For 10 crystals that contain magnesium we list here the band gap and formation energy, which were obtained from calculations with PBE, carried out in VASP.

| crystal | structure | band gap (eV) | formation energy (eV/atom) |
|---|---|---|---|
| MgAgN | P6_3/mmc | 0.00 | 0.2099 |
| Mg6GaSn | P4/mmm | 0.00 | -0.1105 |
| Na8MgIn3Pb4 | P-6m2 | 0.00 | -0.1199 |
| MgHg7O8 | P3m1 | 0.00 | -0.4588 |
| MgIn2S4 | spinel | 1.76 | -0.8091 |
| MgCuPb2O4 | P4/mmm | 0.00 | -0.9422 |
| MgZn4CoO6 | P3m1 | 0.00 | -1.5065 |
| MgZnO2 | Pmc2_1 | 2.03 | -2.0569 |
| Mg3CdO4 | P3m1 | 1.21 | -2.2124 |
| Lu2MgO4 | I4/mmm | 3.26 | -3.0892 |

The band gap broadly moves against the formation energy, so that crystals whose formation energy is higher tend to have a band gap that is smaller. The tendency does not hold everywhere. Compared with MgZn4CoO6, MgIn2S4 has the higher formation energy (-0.8091 eV/atom against -1.5065 eV/atom) but a band gap that is larger, 1.76 eV against 0.00 eV.

The highest formation energy in the table belongs to MgAgN and the lowest to Lu2MgO4, the two values being 0.2099 eV/atom and -3.0892 eV/atom. Averaged over the 6 crystals that contain oxygen, the formation energy comes to -1.7110 eV/atom, compared with -0.2074 eV/atom for the remainder.